## A table of lattice parameter b and Fermi velocity for crystals of space group Pmmm

We calculated the lattice parameter b and Fermi velocity for 8 crystals of space group Pmmm and collected the results in the table below. The method was r2SCAN, and the program was the unnamed code.

```
crystal   b (Å)  mean Fermi velocity (×10⁵ m/s)
TiTaGe2    3.40                            4.09
ZnAgPt2    3.65                            8.60
VCoSi2     3.71                            2.41
TaCoSi2    3.72                            3.40
TiCu2Mo    3.86                            3.42
NiPdW2     3.96                            3.58
NiCuAgSn   4.04                            7.28
NbW2Mo     4.50                            7.92
```

We looked for a trend between the Fermi velocity and the lattice parameter b and did not find one in this table. The Fermi velocity was highest for ZnAgPt2 at 8.60 ×10⁵ m/s and lowest for VCoSi2 at 2.41 ×10⁵ m/s.